Below you will find 7 films that contain indium, each with its surface energy and mean nearest-neighbour distance. These numbers were calculated, not measured: the method is PET-MAD-S 1.6, and the program is UPET.

| crystal | crystal structure | film | surface energy (J/m²) | mean nearest-neighbour distance (Å) |
|---|---|---|---|---|
| Al2In3Sb3As2(11-20) | R3m | 6.7 Å | 0.552 | 2.6190 |
| InAuTe2(11-20) | P3m1 | 4.5 Å | 0.147 | 2.6792 |
| AlGa3In2As6(10-10) | P31m | 12.3 Å | 0.531 | 2.4706 |
| GaInF6(11-20) | R-3 | 12.9 Å | 0.836 | 1.8900 |
| In2Hg(100) | I4/mmm | 5.1 Å | 0.456 | 3.1539 |
| In3As2N(100) | I-4m2 | 8.1 Å | 0.560 | 2.3803 |
| InPb(11-20) | R-3m | 10.5 Å | 0.379 | 3.2210 |

Of all the crystals in the table, GaInF6(11-20) has the highest surface energy, 0.836 J/m², and InAuTe2(11-20) has the lowest, 0.147 J/m². Crystals with a higher surface energy mostly have a smaller mean nearest-neighbour distance. The trend is not followed by Al2In3Sb3As2(11-20) and AlGa3In2As6(10-10). The surface energy of Al2In3Sb3As2(11-20) is higher (0.552 J/m², against 0.531 J/m² for AlGa3In2As6(10-10)), while the mean nearest-neighbour distance of Al2In3Sb3As2(11-20), at 2.6190 Å, is larger than the 2.4706 Å of AlGa3In2As6(10-10).